Calculated values of bulk modulus, lattice parameter b and shear modulus for crystals of space group Pm that contain tin

We calculated the bulk modulus, lattice parameter b and shear modulus of 15 crystals of space group Pm that contain tin with GFN1-xTB in tblite 0.8.0. The table reports the results.

| crystal | bulk modulus (GPa) | b (Å) | shear modulus (GPa) |
|---|---|---|---|
| Ge6SnPb | 61 | 4.257 | 24 |
| Si4GeSn3 | 67 | 4.178 | 21 |
| Si5Sn2Pb | 67 | 4.204 | 27 |
| Ge8Sn3C | 73 | 4.042 | 20 |
| Si7GeSn4 | 73 | 4.181 | 26 |
| Si5Ge6Sn | 74 | 4.074 | 35 |
| Si5Ge2Sn | 78 | 4.070 | 36 |
| Si7Sn | 81 | 3.989 | 39 |
| Si6SnC | 97 | 3.844 | 43 |
| Si5Ge3SnC3 | 104 | 3.680 | 46 |
| Si5SnN8 | 147 | 2.982 | 73 |
| TiSi8SnC10 | 196 | 3.167 | 110 |
| Si8GeSnC10 | 197 | 3.179 | 125 |
| Si5SnC6 | 197 | 3.182 | 124 |
| Si7SnC8 | 198 | 3.173 | 125 |

Crystals with a higher bulk modulus tend to have a smaller lattice parameter b. One exception is Si8GeSnC10. Its bulk modulus of 197 GPa exceeds the 147 GPa of Si5SnN8, but its lattice parameter b (3.179 Å) is larger than that of Si5SnN8 (2.982 Å).